**Table: minimum direct gaps for crystals that contain gallium**

The table below lists the minimum direct gaps of 14 crystals that contain gallium, which I calculated with HSE06 in the unnamed plane-wave code. The crystal structures had been relaxed beforehand with a different method, PBE+D3(BJ). One column differs from the others: the mean atomic mass is given by the formula, not by the calculations.

| crystal | structure | mean atomic mass (u) | minimum direct gap (eV) |
|---|---|---|---|
| GaS | P6_3/mmc | 51 | 2.6 |
| GaS | R-3m | 51 | 2.5 |
| Ga3InS4 | P3m1 | 57 | 2.2 |
| GaSe | P6_3/mmc | 74 | 1.7 |
| Ga8Se7S | Cm | 71 | 1.7 |
| GaSe | P-6m2 | 74 | 1.7 |
| GaSe | R3m | 74 | 1.6 |
| Ga3InSe4 | P3m1 | 80 | 1.4 |
| GaInTe2 | P-6m2 | 110 | 1.0 |
| GaTlS2 | P-6m2 | 85 | 1.0 |
| Ga2TeSe | R3m | 87 | 1.0 |
| GaTlSeS | P-6m2 | 96 | 0.9 |
| GaTlSeS | P3m1 | 96 | 0.8 |
| GaHgS2 | P-6m2 | 84 | 0.5 |

At one end of the range in minimum direct gap stands GaS (P6_3/mmc) with 2.6 eV, at the other GaHgS2 with 0.5 eV. If I compare two crystals from the table, the one with the higher mean atomic mass more often than not has the smaller minimum direct gap. Not every pair fits. For GaInTe2 and GaHgS2 the mean atomic mass is 110 u and 84 u, the minimum direct gap 1.0 eV and 0.5 eV, so GaInTe2 has the larger minimum direct gap in spite of its higher mean atomic mass. The 3 crystals that contain thallium have a mean minimum direct gap of 0.9 eV, the others one of 1.6 eV.